Table of elastic constant C12 and density for crystals of the CsCl type that contain indium

This table gives the elastic constant C12 and density of 7 crystals of the CsCl type that contain indium, as obtained from PBE calculations carried out in GPAW 26.7.0.

| crystal | C12 (GPa) | density (g/cm³) |
|---|---|---|
| InI | 11 | 5.31 |
| LiIn | 29 | 5.19 |
| CaIn | 29 | 4.46 |
| InPb | 40 | 9.04 |
| InAu | 65 | 12.07 |
| InCu | 75 | 8.32 |
| InPd | 104 | 10.21 |

In most cases, a higher density goes together with a higher elastic constant C12. InI is an exception to this trend: its density is higher than that of CaIn (5.31 g/cm³ against 4.46 g/cm³), yet its elastic constant C12 is lower (11 GPa against 29 GPa). The density ranges from 4.46 g/cm³ for CaIn to 12.07 g/cm³ for InAu.